A data brief on crystals of space group Pm-3m: shear modulus, volume per atom and formation energy

For 9 crystals of space group Pm-3m, the shear modulus, volume per atom and formation energy were calculated with PET-OMat-S, using UPET, and are listed in the table.

```
crystal  shear modulus (GPa)  volume per atom (Å³)  formation energy (eV/atom)
Ba4SeS3                 23.3                  34.6                     -2.0693
Sc3AlGe                 38.1                  25.4                     -0.1366
MnPd2Sb                 20.2                  17.2                     -0.2788
Mg4N                    38.5                  17.2                     -0.2001
Mg3NCl3                 50.7                  17.1                     -1.3048
Zr4C3N                 162.1                  12.8                     -1.1851
Hf4C3N                 183.8                  12.3                     -1.2674
Fe4C                    47.2                  10.6                      0.0993
Ti4C3N                 177.5                  10.0                     -1.1347
```

As a rule, the volume per atom is smaller where the shear modulus is higher, though the trend is not strict. For Zr4C3N and Fe4C, the relation is reversed. The shear modulus of Zr4C3N is higher (162.1 GPa against 47.2 GPa), but its volume per atom is larger (12.8 Å³ against 10.6 Å³). Along Ti4C3N 177.5 GPa, Zr4C3N 162.1 GPa, Hf4C3N 183.8 GPa, the shear modulus follows no single direction as the element moves down its group. The highest shear modulus in the table belongs to Hf4C3N, at 183.8 GPa, and the lowest to MnPd2Sb, at 20.2 GPa. Of the crystals listed, 4 contain carbon. Their mean shear modulus is 142.7 GPa, compared with 34.2 GPa for the others.